# Films with (10-10) faces: mean nearest-neighbour distance, band gap and surface energy

This table records the mean nearest-neighbour distance, band gap and surface energy calculated for 7 films with (10-10) faces. SIESTA was used with PW91 throughout.

```
crystal         crystal structure    film  mean nearest-neighbour distance (Å)  band gap (eV)  surface energy (J/m²)
CuRhO2(10-10)                R-3m   5.4 Å                                1.872            0.0                   1.58
LiAg(10-10)             NiAs type  10.2 Å                                2.721            0.0                   0.77
HfSi(10-10)             NiAs type   6.4 Å                                2.670            0.0                   1.40
BaNaP(10-10)                P-62m   6.8 Å                                3.024            0.6                   0.68
ZnO(10-10)               wurtzite   8.5 Å                                1.933            1.2                   1.06
KAgBr2(10-10)               P-3m1  11.0 Å                                2.981            2.3                   0.14
Rb2SnF6(10-10)              P-3m1  10.7 Å                                2.225            4.9                   0.22
```

The surface energy ranged from 0.14 J/m² for KAgBr2(10-10) to 1.58 J/m² for CuRhO2(10-10). Crystals with a larger band gap mostly had a lower surface energy. ZnO(10-10) and LiAg(10-10) went against this. With a band gap of 1.2 eV, ZnO(10-10) exceeded LiAg(10-10), at 0.0 eV, yet the surface energy of ZnO(10-10) was 1.06 J/m² and thus higher than the 0.77 J/m² of LiAg(10-10).